**Calculated distance to the site's neighbours and substitution energy of point defects in crystals that contain hafnium**

We consider here 10 point defects in crystals that contain hafnium, whose distance to the site's neighbours and substitution energy were computed with PET-OMat-S in UPET and are listed in the table that follows.

```
crystal    crystal structure                                                               defect  mean distance to neighbours (Å)  substitution energy (eV)
ZrHf                 WC type                                            Y-doped, cell of 36 atoms                            3.232                       0.4
HfZn2            cubic Laves                                           Mn-doped, cell of 24 atoms                            3.045                       0.8
HfV2             cubic Laves                                           Ta-doped, cell of 24 atoms                            3.024                      -0.3
ZrHf2S6                    –                                    Sb-doped, sheet, cell of 27 atoms                            3.019                       3.1
HfNbGa4                 Pmmm                                           Ta-doped, cell of 36 atoms                            2.963                       0.4
HfTeSe                     –                                    Cl-doped, sheet, cell of 36 atoms                            2.714                      -1.5
HfS2                I4_1/amd                                            P-doped, cell of 24 atoms                            2.567                       2.5
HfNbC2                  Pmmm  Zr-doped, +0.8% biaxial strain in the (100) plane, cell of 32 atoms                            2.305                       0.2
ZrHfO4                  Cmmm                                           Bi-doped, cell of 24 atoms                            2.247                       7.8
ZrHfTi2O8               Imm2                                           Ta-doped, cell of 36 atoms                            2.010                       0.1
```

Knowing the substitution energy of a crystal in this set would tell one little about its distance to the site's neighbours. Of the crystals in the table, Y-doped ZrHf has the largest distance to the site's neighbours, at 3.232 Å, and Ta-doped ZrHfTi2O8 the smallest, at 2.010 Å.

All defects considered are neutral. Their energies are taken with respect to exchange of atoms with the pure elements.